The following formation energy, volume per atom and density of 14 crystals of space group Cm that contain nitrogen were calculated with VASP at the PBEsol level. The mean atomic mass is not a calculated result but follows from the formula.

```
crystal     mean atomic mass (u)  formation energy (eV/atom)  volume per atom (Å³)  density (g/cm³)
YSc3GaN5                    36.4                       -1.59                  11.6            5.211
HfTi5C3N3                   41.3                       -1.45                  10.0            6.857
YScInN3                     48.5                       -1.24                  12.7            6.330
Sc6AlInN8                   32.7                       -1.66                  11.0            4.926
MgHfAl4N6                   32.9                       -1.46                  11.4            4.781
Hf3Nb4C3N4                  71.4                       -1.26                  11.2           10.628
Ta2Nb3CN4                   70.9                       -1.16                  10.8           10.942
Al7As2P3N2                  32.8                       -0.60                  17.5            3.123
Sc2Al3InN6                  30.8                       -1.24                  10.1            5.078
Zr3Hf5N8                    79.9                       -1.98                  11.5           11.532
YSc4AlGaN7                  33.1                       -1.59                  11.1            4.948
AlIn5N6                     57.1                       -0.24                  14.6            6.508
HfTaNb5N7                   65.9                       -1.32                  10.7           10.261
ZrHf5CN5                    88.8                       -1.85                  11.6           12.761
```

Among these crystals, the highest density belongs to ZrHf5CN5 and the lowest density to Al7As2P3N2. Crystals with a higher density mostly have a higher mean atomic mass as well, though not without exception. Sc2Al3InN6 and MgHfAl4N6 go against this tendency: Sc2Al3InN6 has the higher density (5.078 g/cm³ against 4.781 g/cm³), yet its mean atomic mass is lower (30.8 u against 32.9 u). The lower density of MgHfAl4N6 compared with Sc2Al3InN6 comes from looser packing, not from lighter atoms. The volume per atom is 11.4 Å³ against 10.1 Å³, which outweighs the heavier atoms of MgHfAl4N6. The 6 crystals that contain aluminium have a mean density of 4.894 g/cm³, the others one of 9.315 g/cm³.